For 8 crystals of space group Pa-3, the table reports the mean nearest-neighbour distance and density. These are calculated values: Quantum ESPRESSO was used with PBEsol throughout. The mean atomic mass depends only on the formula and is listed for reference, not as a calculated result.

\begin{tabular}{lrrr}
\hline
crystal & mean nearest-neighbour distance (Å) & density (g/cm³) & mean atomic mass (u) \\
\hline
SiSe2 & 2.5044 & 5.4 & 62 \\
SiSb2 & 2.7503 & 6.2 & 91 \\
PdSb2 & 2.6776 & 8.6 & 117 \\
MoP2 & 2.3080 & 5.1 & 53 \\
PdTe2 & 2.7254 & 8.4 & 121 \\
PdF2 & 2.1550 & 6.5 & 48 \\
BaSb2 & 2.9266 & 4.8 & 127 \\
GaP & 2.3249 & 4.6 & 50 \\
\hline
\end{tabular}

Crystals with a higher mean atomic mass mostly have a larger mean nearest-neighbour distance as well, though not in every case. Compare PdSb2 with SiSb2. Although PdSb2 has the higher mean atomic mass (117 u, against 91 u for SiSb2), its mean nearest-neighbour distance of 2.6776 Å is smaller than the 2.7503 Å of SiSb2.